The following table contains calculated values: the elastic constant C12, density and shear modulus of 11 crystals of three elements, obtained with PBEsol+D3 in SIESTA.

```
crystal,structure,C12 (GPa),density (g/cm³),shear modulus (GPa)
CdZnS2,P3m1,61.9,4.63,23
ZnSnSe2,R3m,27.6,5.49,16
Ag2SiF6,Fm-3m,48.9,5.50,18
Ga3InAs4,P-43m,53.0,5.40,37
CuSbN2,I-42d,123.3,6.68,35
As2Te2Se,R-3m,26.1,6.25,33
SrCaS2,P4/mmm,50.0,3.29,38
Ga2TeSe,P3m1,24.3,5.34,19
ZnIn2O4,spinel,123.7,6.69,59
CuAsN2,I-42d,153.1,6.21,58
ZnCdTe2,R3m,39.5,5.86,17
```

Of the crystals listed, CuAsN2 has the highest elastic constant C12, 153.1 GPa, and Ga2TeSe the lowest, 24.3 GPa. On the whole, the crystals with the higher elastic constant C12 are also those with the higher shear modulus. Ag2SiF6 and As2Te2Se form an exception: with elastic constant C12 values of 48.9 GPa and 26.1 GPa, the shear modulus of Ag2SiF6 (18 GPa) is lower than that of As2Te2Se (33 GPa). The 3 crystals that contain selenium have a mean elastic constant C12 of 26.0 GPa, while the others have one of 81.7 GPa. Although the elastic constant C12 is almost equal for CuSbN2 (123.3 GPa) and ZnIn2O4 (123.7 GPa), the shear modulus differs markedly, at 35 GPa against 59 GPa.